# Point defects in crystals that contain selenium and their calculated substitution energy and distance to the site's neighbours

The following table contains substitution energy and distance to the site's neighbours for 8 point defects in crystals that contain selenium. The values were calculated with SevenNet at the SevenNet-l3i5 level.

| crystal | crystal structure | defect | substitution energy (eV) | mean distance to neighbours (Å) |
|---|---|---|---|---|
| Cu2ZnSnSe4 | I-4 | Nb-doped, cell of 40 atoms | 0.65 | 2.48 |
| GaInCuAgSe4 | I-4 | Zn-doped, cell of 32 atoms | -0.66 | 2.51 |
| Cd2SeS | Cm | As-doped, cell of 24 atoms | 1.58 | 2.62 |
| TaSe2 | – | As-doped, sheet, cell of 36 atoms | 0.94 | 2.65 |
| NaInSe2 | R-3m | S-doped, cell of 28 atoms | -0.10 | 2.84 |
| CaSe | rock salt | Bi-doped, cell of 32 atoms | 3.74 | 3.00 |
| Ag2Se | P2_12_12_1 | Bi-doped, cell of 24 atoms | 0.64 | 3.02 |
| GeSeS | – | I-doped, sheet, cell of 36 atoms | -0.38 | 3.13 |

Within this set of crystals, the distance to the site's neighbours shows no evident dependence on the substitution energy. A close match in the substitution energy is found between Nb-doped Cu2ZnSnSe4 and Bi-doped Ag2Se (0.65 eV and 0.64 eV). Their distances to the site's neighbours, 2.48 Å and 3.02 Å, are clearly apart. Of all entries, the distance to the site's neighbours is largest for I-doped GeSeS (3.13 Å) and smallest for Nb-doped Cu2ZnSnSe4 (2.48 Å).

The energies listed are for neutral defects, the atoms being exchanged with the pure elements.